# Calculated mean nearest-neighbour distance, density and density of states near the Fermi level for crystals of space group Pmm2

Calculated values of mean nearest-neighbour distance, density and density of states near the Fermi level for 10 crystals of space group Pmm2 follow. Method: r2SCAN, program: VASP. Mean atomic mass needs no calculation. The formula fixes it.

| crystal | mean nearest-neighbour distance (Å) | density (g/cm³) | DOS within 0.2 eV of the Fermi level (states/eV per atom) | mean atomic mass (u) |
|---|---|---|---|---|
| HfTiV2N4 | 2.081 | 8.213 | 0.59 | 48 |
| CoPtAsP | 2.373 | 10.165 | 0.57 | 90 |
| WMoN2 | 2.168 | 12.598 | 0.51 | 77 |
| HfTi2VSi4 | 2.558 | 5.987 | 0.47 | 55 |
| Zr2TiNbSi2C2 | 2.297 | 5.435 | 0.47 | 50 |
| PtIrW2 | 2.743 | 20.752 | 0.45 | 189 |
| TiTaCu6 | 2.524 | 9.849 | 0.45 | 76 |
| TiMoSi2 | 2.611 | 5.721 | 0.43 | 50 |
| TiCu6Mo | 2.521 | 8.646 | 0.38 | 66 |
| AgAu2Sn | 2.920 | 13.612 | 0.27 | 155 |

Where the density of states near the Fermi level is higher, the mean nearest-neighbour distance is usually smaller. Counterexample: PtIrW2, density of states near the Fermi level 0.45 states/eV per atom, mean nearest-neighbour distance 2.743 Å, against TiCu6Mo, density of states near the Fermi level 0.38 states/eV per atom, mean nearest-neighbour distance 2.521 Å. The density of states near the Fermi level is higher for PtIrW2, the mean nearest-neighbour distance larger. The mean nearest-neighbour distance is largest for AgAu2Sn at 2.920 Å and smallest for HfTiV2N4 at 2.081 Å.